# Point defects in crystals that contain nitrogen, change in volume per atom and distance to the site's neighbours

For 6 point defects in crystals that contain nitrogen, we calculated the change in volume per atom and distance to the site's neighbours with AM05, using Quantum ESPRESSO 7.5. The results are collected in the following table.

```
crystal,crystal structure,defect,change in volume (%),mean distance to neighbours (Å)
Ba2H3NO6,P-62m,"Y-doped, cell of 24 atoms",-10.3,2.598
Zr6CN5,P-3m1,20% S,7.4,2.644
AlN,wurtzite,25% O,3.2,1.994
Nb4N5,I4/m,20% P,11.0,2.399
AlGa5N6,P31m,16.7% C,2.1,1.963
ScAlIn2N4,P-42m,25% Cd,0.5,2.215
```

In this table, the distance to the site's neighbours and the change in volume per atom show no clear relation.